**Crystals of space group P-3m1 that contain sulfur: maximum zone-centre phonon frequency without LO shift, minimum optical phonon frequency and lattice parameter a**

For 16 crystals of space group P-3m1 that contain sulfur, the maximum zone-centre phonon frequency without LO shift, minimum optical phonon frequency and lattice parameter a were calculated with LDA in CP2K. The results are listed in the table below.

```
crystal    max. phonon at Γ, no LO shift (cm⁻¹)  min. optical phonon at Γ (cm⁻¹)   a (Å)
Bi2SbTe2S                                 176.8                             54.4  4.5682
SnPb2Te2S                                 183.5                             11.8  4.3440
CdPb2Te2S                                 189.6                             50.3  4.2962
SbAs2Te2S                                 205.1                             45.1  3.7751
In2Se2S                                   225.3                           -123.2  3.8723
Sn6SeS5                                   229.4                             18.1  4.0496
Pb6SeS5                                   234.9                             30.3  4.1283
In2SeS                                    282.6                             19.4  3.9016
Y2S3                                      322.8                             95.4  4.2587
Ga2SeS                                    345.0                             16.6  3.6342
TiSnS4                                    373.9                             35.7  3.4933
ZrTiS4                                    376.1                             42.0  3.4598
GeSeS                                     381.2                             28.2  3.4627
TiS2                                      393.1                            191.3  3.3149
La2SO2                                    415.9                            110.3  4.0066
Al2SeS                                    481.2                             23.2  3.6052
```

- The lattice parameter a is largest for Bi2SbTe2S (4.5682 Å) and smallest for TiS2 (3.3149 Å).
- There is a general tendency for the lattice parameter a to be smaller where the maximum zone-centre phonon frequency without LO shift is higher.
- Y2S3 and SbAs2Te2S run against this tendency. Although the maximum zone-centre phonon frequency without LO shift of Y2S3 is higher, 322.8 cm⁻¹ as against 205.1 cm⁻¹, its lattice parameter a (4.2587 Å) is larger than that of SbAs2Te2S (3.7751 Å).
- The tendency is also broken by La2SO2 and Ga2SeS. Although the maximum zone-centre phonon frequency without LO shift of La2SO2 is higher, at 415.9 cm⁻¹ against 345.0 cm⁻¹, its lattice parameter a of 4.0066 Å is larger than the 3.6342 Å of Ga2SeS.
- In the series Al2SeS 3.6052 Å, Ga2SeS 3.6342 Å, In2SeS 3.9016 Å, one element is replaced at each step by the next element down its group, and the lattice parameter a increases every time.

In the table, a negative frequency denotes an imaginary frequency. An imaginary frequency shows that the structure is not stable in this form.